The table below lists the in-plane Young's modulus and mean nearest-neighbour distance of 12 sheets that contain sulfur, all calculated with PET-MAD-S 1.6 in UPET.

| crystal | in-plane Young's modulus (N/m) | mean nearest-neighbour distance (Å) |
|---|---|---|
| TiS3 | 90 | 2.242 |
| HfS3 | 93 | 2.328 |
| Ta2CS2 | 184 | 2.336 |
| Re2SeS3 | 142 | 2.396 |
| TiS2 | 71 | 2.421 |
| PtSeS | 65 | 2.434 |
| AlInSeS | 66 | 2.489 |
| NbS2I2 | 37 | 2.491 |
| Nb3SnS8 | 65 | 2.494 |
| Hf3Se2S4 | 68 | 2.572 |
| Hf3Se5S | 64 | 2.614 |
| Sn2Pb2SeS3 | 44 | 2.635 |

The mean nearest-neighbour distance is largest for Sn2Pb2SeS3, at 2.635 Å, and smallest for TiS3, at 2.242 Å. Crystals with a higher in-plane Young's modulus tend to have a smaller mean nearest-neighbour distance, though the trend is not strict. The trend breaks for Hf3Se2S4 relative to PtSeS, where a higher in-plane Young's modulus (68 N/m rather than 65 N/m) comes with a mean nearest-neighbour distance that is larger, namely 2.572 Å rather than 2.434 Å.